Listed here are 8 sheets that contain selenium together with their mean nearest-neighbour distance, band gap, layer spacing and interlayer binding energy. The calculations used r2SCAN+rVV10 as implemented in VASP 6.6.1.

| crystal | form | mean nearest-neighbour distance (Å) | band gap (eV) | layer spacing (Å) | binding energy of the two layers (J/m²) |
|---|---|---|---|---|---|
| BiSbTe2Se | parallel, Te over Te | 3.0129 | 0.8 | 11.17 | 0.1729 |
| TaSe2 | turned 180°, Se over a hollow | 2.5968 | 0.0 | 6.43 | 0.3432 |
| ZrSeS | turned 180°, S over Se | 2.6079 | 0.9 | 6.65 | 0.1693 |
| Ge2BiSbSe5 | turned 180°, Se over a deeper Se | 2.8036 | 0.6 | 16.34 | 0.2971 |
| GeSb2Se4 | parallel, Se over Ge | 2.7639 | 0.0 | 13.53 | 0.2889 |
| PtSeS | parallel, Se over Se | 2.4404 | 0.8 | 5.33 | 0.3239 |
| PtSe2 | turned 180°, Se over a deeper Se | 2.5105 | 0.8 | 5.60 | 0.3202 |
| InSe | turned 180°, Se over Se | 2.6446 | 1.7 | 9.24 | 0.1330 |

Crystals with a larger layer spacing mostly have a larger mean nearest-neighbour distance as well. The trend does not hold for Ge2BiSbSe5 and BiSbTe2Se. Although the layer spacing of Ge2BiSbSe5 is larger (16.34 Å versus 11.17 Å), its mean nearest-neighbour distance is smaller (2.8036 Å versus 3.0129 Å). The mean layer spacing is 13.68 Å among the 3 crystals that contain antimony and 6.65 Å among the others.